In this experiment the mean nearest-neighbour distance and surface energy of 12 films that contain carbon were computed with PET-MAD-S 1.6, and UPET was used for all runs. The table collects the results.

| crystal | crystal structure | film | mean nearest-neighbour distance (Å) | surface energy (J/m²) |
|---|---|---|---|---|
| PbCO3(001) | Pnma | 8.6 Å | 1.5291 | 0.34 |
| LaC2(110) | I4/mmm | 5.5 Å | 1.7365 | 0.68 |
| NbSiC2(11-20) | R3m | 9.6 Å | 1.9069 | 2.04 |
| Ga2CS(11-20) | R3m | 3.5 Å | 1.9741 | 0.85 |
| Si2GeC(11-20) | R3m | 10.0 Å | 2.0058 | 0.55 |
| VC(001) | rock salt | 10.4 Å | 2.0093 | 1.26 |
| SnGeSiC(11-20) | R3m | 7.5 Å | 2.0428 | 1.21 |
| Ge3C(11-20) | P3m1 | 7.3 Å | 2.0714 | 0.59 |
| WC(11-20) | WC type | 5.8 Å | 2.0852 | 3.97 |
| Ti2Ta2Nb2C3(001) | C2/m | 7.2 Å | 2.1170 | 2.49 |
| Zr2CN(110) | P4/mmm | 11.5 Å | 2.2574 | 1.61 |
| ZrHf2C3(001) | Immm | 5.0 Å | 2.2726 | 3.92 |

Crystals with a higher surface energy tend to have a larger mean nearest-neighbour distance as well. The tendency does not hold for NbSiC2(11-20) compared with Ge3C(11-20). With 2.04 J/m² its surface energy is higher than the 0.59 J/m² of Ge3C(11-20), while its mean nearest-neighbour distance of 1.9069 Å is smaller than 2.0714 Å. The highest surface energy in this set belongs to WC(11-20) (3.97 J/m²) and the lowest to PbCO3(001) (0.34 J/m²).